PBE calculations in VASP gave the minimum direct gap and effective hole mass listed here for 10 crystals of space group I-4m2. Relaxation of the structures had been done with PBEsol, ahead of the calculations listed here.

| crystal | minimum direct gap (eV) | hole mass (mₑ) |
|---|---|---|
| ZrHfGe2O8 | 4.329 | 2.401 |
| Li2ScInO4 | 3.445 | 0.866 |
| LaTaSi2O8 | 3.228 | 1.264 |
| HfTiSiSnO8 | 2.801 | 1.463 |
| HfTiO4 | 2.520 | 2.551 |
| HfSi2GeO8 | 1.637 | 2.113 |
| TiSi2C3 | 0.846 | 0.721 |
| YSc2InN4 | 0.745 | 0.409 |
| YSc2GaN4 | 0.609 | 0.303 |
| YSc2AlN4 | 0.396 | 0.336 |

The largest minimum direct gap was found for ZrHfGe2O8, at 4.329 eV. The smallest minimum direct gap was that of YSc2AlN4, at 0.396 eV. A tendency showed between effective hole mass and minimum direct gap: the two mostly rose together. The comparison of HfTiO4 with Li2ScInO4 ran the other way. With 2.551 mₑ against 0.866 mₑ, HfTiO4 had the larger effective hole mass, yet its minimum direct gap of 2.520 eV was smaller than the 3.445 eV of Li2ScInO4. A further case was recorded for HfSi2GeO8 and LaTaSi2O8. Of the two, HfSi2GeO8 had the larger effective hole mass, at 2.113 mₑ against 1.264 mₑ. Its minimum direct gap, however, was smaller: 1.637 eV for HfSi2GeO8 against 3.228 eV for LaTaSi2O8. Crystals that contain oxygen, 6 in all, averaged 2.993 eV in minimum direct gap, against 0.649 eV for the remaining ones.